## Calculated mean nearest-neighbour distance and formation energy of crystals that contain copper

Using LDA in GPAW, we calculate the mean nearest-neighbour distance and formation energy for each of 11 crystals that contain copper. The table shows the values.

```
crystal,structure,mean nearest-neighbour distance (Å),formation energy (eV/atom)
NiCu,CsCl type,2.39,0.088
Cu3Rh,Cmmm,2.54,0.051
Ni4CuSn5,P4/m,2.65,0.039
Cu3Ag3Sn2,Pm,2.70,0.029
InCuS,Cmme,2.30,-0.026
InCuTe2,P-4m2,2.59,-0.228
CuPtSn2,P-3m1,2.63,-0.357
RbScCuN2,P-4m2,2.23,-0.632
AlCuPd2,P4/mmm,2.60,-0.647
CdCuO2,P4/mmm,2.03,-0.894
YCuAs2,P4/nmm,2.63,-0.900
```

In this table, formation energy and mean nearest-neighbour distance show no clear relation. CdCuO2 and YCuAs2 have nearly the same formation energy (−0.894 eV/atom and −0.900 eV/atom), but clearly different values of mean nearest-neighbour distance: 2.03 Å and 2.63 Å.